# Density of states near the Fermi level and change in volume per atom for a set of point defects in crystals that contain silicon

For 13 point defects in crystals that contain silicon, the density of states near the Fermi level and change in volume per atom were calculated with PBEsol, using the unnamed plane-wave code, and the results are collected in the following table.

```
crystal      crystal structure                                                                defect  DOS within 0.4 eV of the Fermi level (states/eV per atom)  change in volume (%)
Si2Ge7Sn                   R3m                                                                25% Ga                                                        0.1                   0.6
Si3Ge2C                     Cm                                                               8.33% B                                                        0.1                   0.4
LiAlSi                  P4/nmm                                                              6.25% Cd                                                        0.2                   0.6
BaMg2Zn2Si3              P-4m2                                             Y-doped, cell of 32 atoms                                                        0.2                  −2.5
SiGeSn2                   P3m1                                            As-doped, cell of 32 atoms                                                        0.2                   0.8
PdPtSi2                 P2_1/m     Fe-doped, −3% biaxial strain in the (010) plane, cell of 32 atoms                                                        0.2                  −1.1
SrAuSi3                   I4mm  Cd-doped, +0.75% biaxial strain in the (001) plane, cell of 45 atoms                                                        0.3                   0.5
WSi2                    I4/mmm                                                              5.56% Cr                                                        0.3                   0.6
Ti3SiC2               P6_3/mmc                                             O-doped, cell of 48 atoms                                                        0.3                  −0.4
TiSi2                     Fddd                                            Ge-doped, cell of 36 atoms                                                        0.4                   0.5
Ta2Si                   I4/mcm                                            Pt-doped, cell of 24 atoms                                                        0.6                   1.3
ZrNi2Si2                I4/mmm                                                                25% Ga                                                        0.7                   2.1
Mn3Si                    Fm-3m                                                              16.7% Co                                                        0.7                  −0.9
```

The change in volume per atom is largest for ZrNi2Si2 with 25% Ga, at 2.1 %, and smallest for Y-doped BaMg2Zn2Si3, at −2.5 %. Within this set of crystals, the density of states near the Fermi level does not appear to depend on the change in volume per atom in any systematic way.